The table lists the band gap, maximum zone-centre phonon frequency without LO shift and minimum optical phonon frequency of 8 crystals of space group Pnma that contain sulfur, calculated with PBEsol in the unnamed plane-wave code. Mean atomic masses follow directly from the formulas and are not calculation results.

| crystal | band gap (eV) | max. phonon at Γ, no LO shift (cm⁻¹) | min. optical phonon at Γ (cm⁻¹) | mean atomic mass (u) |
|---|---|---|---|---|
| CuPS | 0.000 | 471 | 58.28 | 42.19 |
| AgSbS | 0.000 | 339 | 18.66 | 87.23 |
| CuBiS2 | 0.437 | 324 | 25.30 | 84.16 |
| BaZrS3 | 0.590 | 363 | 50.67 | 64.95 |
| CuSbS2 | 0.612 | 343 | 30.78 | 62.36 |
| Ca3GeS | 0.632 | 299 | 37.91 | 44.98 |
| YCuS2 | 0.938 | 374 | 33.16 | 54.14 |
| LaLuS3 | 2.051 | 347 | 37.01 | 82.01 |

The values of mean atomic mass scatter without a clear dependence on band gap.